## Mean nearest-neighbour distance, layer spacing and interlayer binding energy of sheets that contain sulfur

For 8 sheets that contain sulfur, we calculated the mean nearest-neighbour distance, layer spacing and interlayer binding energy. The calculations used rev-vdW-DF2 and were carried out in VASP.

```
crystal                              form  mean nearest-neighbour distance (Å)  layer spacing (Å)  binding energy of the two layers (J/m²)
GeSb2Te3S         turned 180°, Te over Sb                               2.9110             13.755                                     0.33
SnBiSbS4   turned 180°, S over a deeper S                               2.7838             12.690                                     0.30
GeBiSbS4               parallel, S over S                               2.6777             13.576                                     0.20
GeSb2S4            turned 180°, S over Sb                               2.6572             12.779                                     0.33
NbS2         turned 180°, S over a hollow                               2.4756              5.928                                     0.43
TaS2                turned 180°, S over S                               2.4736              6.483                                     0.27
GaInS2                 parallel, S over S                               2.4491              8.635                                     0.16
WS2             parallel, S over a hollow                               2.4158              6.208                                     0.36
```

The mean nearest-neighbour distance spans a range from 2.4158 Å for WS2 to 2.9110 Å for GeSb2Te3S. As a rule, the mean nearest-neighbour distance is larger where the layer spacing is larger. The tendency does not hold for GaInS2 and NbS2. Of the two, GaInS2 has the larger layer spacing, at 8.635 Å compared with 5.928 Å. But its mean nearest-neighbour distance of 2.4491 Å is smaller than the 2.4756 Å of NbS2.